The table lists the density, refractive index and volume per atom of 12 crystals that contain oxygen. All values were calculated with PBE in VASP.

| crystal | structure | density (g/cm³) | long-wavelength refractive index | volume per atom (Å³) |
|---|---|---|---|---|
| Ce2ZrO6 | I4/mmm | 6.761 | 2.7 | 12.76 |
| ZrTiO4 | Cmmm | 4.734 | 2.5 | 11.87 |
| La2ScAlO6 | R-3 | 6.009 | 2.2 | 12.32 |
| ZrTiGe2O8 | P2 | 4.746 | 2.2 | 12.02 |
| SrLaZnSbO6 | F-43m | 6.446 | 2.2 | 13.13 |
| Sr2TaAlO6 | Fm-3m | 6.554 | 2.1 | 12.14 |
| MgZnGeO4 | Imma | 5.072 | 2.0 | 10.59 |
| LiAgI2O6 | P3 | 4.565 | 2.0 | 16.90 |
| Na2ZnO2 | Ibam | 3.448 | 1.9 | 13.81 |
| Li2O | antifluorite | 2.005 | 1.7 | 8.25 |
| Na2MoO4 | spinel | 3.494 | 1.7 | 13.98 |
| ZrTiSi2O8 | P3 | 2.254 | 1.6 | 19.85 |

The density and the refractive index tend to rise together. This holds for most, though not necessarily all, entries. Compare Sr2TaAlO6 with ZrTiO4. Sr2TaAlO6 has the higher density of the two, 6.554 g/cm³ against 4.734 g/cm³. Its refractive index is still lower, 2.1 against 2.5. This pair is an exception. Sorted by refractive index, the table starts with ZrTiSi2O8 at 1.6. It ends with Ce2ZrO6 at 2.7.